For 7 crystals of space group P2 that contain oxygen, the effective electron mass, effective hole mass and lattice parameter a were calculated at the PBE level in CP2K. The results are tabulated below. Calculations of this kind did not show whether all of these crystals could be synthesised, and some were known only as hypothetical structures.

| crystal | electron mass (mₑ) | hole mass (mₑ) | a (Å) |
|---|---|---|---|
| HfSiGePbO8 | 0.28 | 1.1 | 4.5852 |
| ZrSiGePbO8 | 0.32 | 1.2 | 4.6063 |
| TaAl2PO8 | 1.02 | 1.7 | 4.3932 |
| Zr3HfO8 | 1.58 | 2.3 | 5.0077 |
| LuScTa2O8 | 1.87 | 2.3 | 4.9213 |
| LuYTa2O8 | 1.98 | 2.5 | 5.1018 |
| LaYTaNbO8 | 2.43 | 1.9 | 5.2304 |

The largest lattice parameter a in the table belonged to LaYTaNbO8, at 5.2304 Å, and the smallest to TaAl2PO8, at 4.3932 Å. As a rule, where the lattice parameter a was larger, the effective electron mass was larger too. The trend did not hold for HfSiGePbO8 compared with TaAl2PO8. Although HfSiGePbO8 had the larger lattice parameter a (4.5852 Å versus 4.3932 Å), its effective electron mass (0.28 mₑ) was smaller than that of TaAl2PO8 (1.02 mₑ).